For a first look at films that contain hafnium, the table shows the minimum direct gap and mean nearest-neighbour distance of 13 of them, as calculated with PBEsol in VASP.

| crystal | crystal structure | film | minimum direct gap (eV) | mean nearest-neighbour distance (Å) |
|---|---|---|---|---|
| BaSrHfTiO6(100) | I-4 | 8.5 Å | 2.9 | 2.051 |
| HfTiO4(010) | Pc | 5.3 Å | 3.8 | 1.872 |
| HfNiSi(110) | half-Heusler | 4.0 Å | 0.3 | 2.350 |
| HfNb2O6(001) | P4_2/mnm | 4.5 Å | 1.8 | 1.927 |
| HfSiO4(100) | P4/nbm | 7.5 Å | 4.0 | 1.742 |
| Hf2SeO3(100) | – | 10 Å, Se at the surface | 0.7 | 2.115 |
| Y2HfO5(001) | Cmcm | 16.1 Å | 3.3 | 2.088 |
| HfPbO3(001) | Pnma | 8.7 Å | 2.2 | 2.101 |
| ZrHfO4(010) | Pc | 15.1 Å | 3.6 | 2.058 |
| Hf2In2O7(010) | C2/m | 13.5 Å | 2.7 | 1.982 |
| HfGeO4(010) | P2_1/m | 7.8 Å | 4.0 | 1.811 |
| Hf3S2O4(100) | – | 8 Å, S at the surface | 1.5 | 2.107 |
| Hf2WO6(010) | – | 8 Å, W at the surface | 1.5 | 1.953 |

The mean nearest-neighbour distance and the minimum direct gap tend to move in opposite directions: where the mean nearest-neighbour distance is larger, the minimum direct gap is mostly smaller. Here is one case that does not fit: the mean nearest-neighbour distance is 2.088 Å for Y2HfO5(001) and 1.927 Å for HfNb2O6(001), while the minimum direct gap is 3.3 eV for Y2HfO5(001) and 1.8 eV for HfNb2O6(001), so Y2HfO5(001) has the larger minimum direct gap of the two. The mean nearest-neighbour distance is almost equal for Y2HfO5(001) (2.088 Å) and Hf3S2O4(100) (2.107 Å). Their minimum direct gap, however, differs clearly, with 3.3 eV for Y2HfO5(001) and 1.5 eV for Hf3S2O4(100).